**Calculated volume per atom, density and maximum atomic spin moment of crystals of space group P4/mmm that contain zinc**

Calculations with PBEsol in VASP gave the volume per atom, density and maximum atomic spin moment of 11 crystals of space group P4/mmm that contain zinc, which are listed in the table.

```
crystal      volume per atom (Å³)  density (g/cm³)  max. spin moment of an atom (μB)
ZnNi6Ge                     10.95              9.3                              0.25
NbZn2Ni9                    11.23              9.3                              0.40
ZnCo2Ni                     10.98              9.1                              1.45
LaVZn2                      18.75              7.1                              1.54
MnZn3                       13.07              8.0                              2.69
Mn6ZnAgC2                   11.46              7.6                              2.77
MnZn2Al2Ni3                 11.90              7.3                              2.81
Mn3Zn4Cr                    12.95              7.7                              2.91
Mn6Zn2SeC                   13.55              6.8                              2.97
Ba2MnZnO4                   16.51              5.8                              3.30
LaMnZn2                     18.37              7.3                              3.36
```

In general, the volume per atom was smaller where the density was higher. LaVZn2 and Ba2MnZnO4 went against this tendency. LaVZn2 had the higher density (7.1 g/cm³ against 5.8 g/cm³), yet its volume per atom (18.75 Å³) was larger than that of Ba2MnZnO4 (16.51 Å³). LaVZn2 came out denser than Ba2MnZnO4 while occupying more volume per atom. Its atoms weighed 80.15 u on average against 57.37 u for Ba2MnZnO4, and with density given by mean atomic mass over volume per atom, that accounted for the result. Likewise, MnZn3 showed the higher density (8.0 g/cm³, compared with 7.6 g/cm³ for Mn6ZnAgC2), while its volume per atom was larger (13.07 Å³, compared with 11.46 Å³). MnZn3 was denser than Mn6ZnAgC2 even though it had the larger volume per atom. The reason was that its atoms were heavier on average, at 62.77 u against 52.69 u. Density is the mean atomic mass divided by the volume per atom, so the heavier atoms more than offset the extra room. The 4 crystals that contain nickel had a mean density of 8.8 g/cm³. The others had a mean of 7.2 g/cm³.